Listed: Debye temperature, bulk modulus and mean nearest-neighbour distance of 10 crystals of four elements. All values were calculated with rigid-ion Morse in LAMMPS 22 Jul 2025.

```
crystal              elastic Debye temperature (K)  bulk modulus (GPa)  mean nearest-neighbour distance (Å)
Ba4ZrSn3O12 (Im-3m)                            505              159.84                                 2.23
Sr2ZrTiO6 (P4/m)                               602              161.66                                 2.13
Sr2ZrTiO6 (P4/mbm)                             607              163.58                                 2.12
CaMgCr4O8 (F-43m)                              492              172.49                                 2.03
Mg4ZnNi3O8 (P-6m2)                             478              146.37                                 2.01
MgZrTiO5 (Cmc2_1)                              616              161.29                                 1.95
Zr2TiSiO8 (Cmm2)                               776              255.98                                 1.92
ZrGe2SnO8 (P-1)                                684              273.22                                 1.90
TiZn4SiO8 (F-43m)                              604              175.47                                 1.81
Zr2TiSiO8 (I-4m2)                              628              231.24                                 1.75
```

- A tendency is seen for the bulk modulus to be higher in crystals whose Debye temperature is higher.
- An exception is MgZrTiO5: its Debye temperature is higher than that of CaMgCr4O8 (616 K against 492 K), yet its bulk modulus is lower (161.29 GPa against 172.49 GPa).
- The Debye temperature ranges from 478 K for Mg4ZnNi3O8 to 776 K for Zr2TiSiO8 (Cmm2).